Here are 9 sheets that contain iron. The columns show net spin moment per atom and work function. These are calculated values. The method is LDA, and the program is GPAW. The geometries were not relaxed in this step. They had been relaxed with rev-vdW-DF2 before.

```
crystal          form  net moment per atom (μB)  work function (eV)
Ga2FeS4      2 layers                       0.5                4.36
FeCuCl4  single layer                       0.8                6.21
FeBr2        4 layers                       1.3                5.14
FePS3    single layer                       0.8                5.35
FeClO    single layer                       1.2                6.22
VFeBr6   single layer                       0.8                5.97
FeI2     single layer                       1.3                5.14
FeTe         3 layers                       1.0                4.42
FeCl2        3 layers                       1.3                5.35
```

FeClO has the largest work function in the table, at 6.22 eV. Ga2FeS4 has the smallest, at 4.36 eV. There is no clear trend between the work function and the net spin moment per atom. High and low values are mixed. Compare Ga2FeS4 with FeTe. The work function is almost equal, 4.36 eV against 4.42 eV. The net spin moment per atom is not: 0.5 μB against 1.0 μB.